The table below lists the work function and density of states near the Fermi level of 7 films that contain phosphorus. I calculate all values with optB88-vdW in CP2K 2026.2. The geometries are those relaxed with PBE, a separate step with another method.

<table>
<tr><th>crystal</th><th>crystal structure</th><th>film</th><th>work function (eV)</th><th>DOS within 0.2 eV of the Fermi level (states/eV per atom)</th></tr>
<tr><td>NbPS(001)</td><td>Immm</td><td>12.0 Å</td><td>5.377</td><td>0.31</td></tr>
<tr><td>Sr2ZnNiP2F2(100)</td><td>–</td><td>8 Å, Ni at the surface</td><td>3.998</td><td>0.30</td></tr>
<tr><td>WP2(100)</td><td>C2/m</td><td>3.7 Å</td><td>4.946</td><td>0.59</td></tr>
<tr><td>W3PC2(11-20)</td><td>–</td><td>9 Å, P at the surface</td><td>5.271</td><td>0.54</td></tr>
<tr><td>TaNbAsP(010)</td><td>Imm2</td><td>5.1 Å</td><td>4.711</td><td>0.96</td></tr>
<tr><td>Ga2SbP(11-20)</td><td>R-3m</td><td>5.6 Å</td><td>4.391</td><td>0.58</td></tr>
<tr><td>MoP(11-20)</td><td>WC type</td><td>9.7 Å</td><td>4.811</td><td>0.90</td></tr>
</table>

The density of states near the Fermi level ranges from 0.30 states/eV per atom for Sr2ZnNiP2F2(100) up to 0.96 states/eV per atom for TaNbAsP(010). Between the work function and the density of states near the Fermi level, this table shows no clear relation.